**Table of density, volume per atom and band gap for crystals that contain indium**

For 9 crystals that contain indium, the density, volume per atom and band gap were calculated with SCAN using VASP. The values are given below. No calculation is needed for the mean atomic mass, which is fixed by the formula of each crystal.

| crystal | structure | density (g/cm³) | volume per atom (Å³) | mean atomic mass (u) | band gap (eV) |
|---|---|---|---|---|---|
| InF3 | ReO3 type | 4.0 | 17.67 | 43.0 | 4.80 |
| CrIn6O12 | R-3 | 6.8 | 11.92 | 49.1 | 1.02 |
| AlIn2As3 | I-4m2 | 5.1 | 26.23 | 80.2 | 0.66 |
| In2Se3 | Imm2 | 5.2 | 29.71 | 93.3 | 0.62 |
| InP | P4/mmm | 5.6 | 21.53 | 72.9 | 0.00 |
| GaIn5As6 | P-4m2 | 5.5 | 27.31 | 91.1 | 0.00 |
| SrMg2InSn | I4mm | 4.5 | 27.51 | 74.0 | 0.00 |
| GaInS2 | P4/mmm | 5.1 | 20.12 | 62.2 | 0.00 |
| GaInBi2 | P3m1 | 7.2 | 34.91 | 150.6 | 0.00 |

In terms of volume per atom, GaInBi2 comes out on top with 34.91 Å³, and CrIn6O12 at the bottom with 11.92 Å³. On the whole, mean atomic mass increases along with volume per atom: where the volume per atom is larger, the mean atomic mass is usually higher too. A counterexample is given by InF3 and CrIn6O12. Although InF3 has the larger volume per atom (17.67 Å³ against 11.92 Å³), a lower mean atomic mass is obtained for it (43.0 u against 49.1 u).